### Crystals of space group Fm-3m that contain oxygen: formation energy and density of states near the Fermi level

Calculated values of formation energy and density of states near the Fermi level are tabulated for 18 crystals of space group Fm-3m that contain oxygen. The method is PBEsol and the program GPAW 26.7.0. The mean atomic mass is not a calculated result. It follows from the formula.

| crystal | formation energy (eV/atom) | DOS within 0.2 eV of the Fermi level (states/eV per atom) | mean atomic mass (u) |
|---|---|---|---|
| SrHfPb2O6 | -1.60 | 1.26 | 77.65 |
| CaSc2GeO6 | -2.15 | 0.88 | 29.86 |
| CaAl2GeO6 | -2.12 | 0.62 | 26.27 |
| HfV2PbO6 | -1.92 | 0.57 | 58.36 |
| Sr2CuAsO6 | -1.79 | 0.56 | 40.97 |
| ZrV2PbO6 | -2.01 | 0.56 | 49.63 |
| CaRu2GeO6 | -1.22 | 0.53 | 41.08 |
| SrRu2PbO6 | -1.41 | 0.51 | 59.30 |
| HfNbSn2O6 | -2.19 | 0.43 | 60.48 |
| NaTa2BiO6 | -2.22 | 0.35 | 68.99 |
| Sr2CuSbO6 | -1.87 | 0.32 | 45.65 |
| Ca2ZrRuO6 | -2.53 | 0.27 | 36.84 |
| Sr2CuBiO6 | -1.62 | 0.26 | 54.38 |
| Ba2TiTaO6 | -3.12 | 0.22 | 59.95 |
| SrMn2PbO6 | -1.85 | 0.21 | 50.07 |
| CaLaMn2O6 | -2.49 | 0.20 | 38.49 |
| TiSn2BiO6 | -1.48 | 0.20 | 59.03 |
| Ba2FePbO6 | -1.86 | 0.15 | 63.37 |

The density of states near the Fermi level ranges from 0.15 states/eV per atom for Ba2FePbO6 to 1.26 states/eV per atom for SrHfPb2O6. No clear link between the density of states near the Fermi level and the mean atomic mass can be seen here. Splitting the table, the 3 crystals that contain hafnium average 0.75 states/eV per atom in density of states near the Fermi level, while the others average 0.39 states/eV per atom. Along Sr2CuAsO6 0.56 states/eV per atom, Sr2CuSbO6 0.32 states/eV per atom, Sr2CuBiO6 0.26 states/eV per atom, where one element moves down its group, the density of states near the Fermi level falls throughout.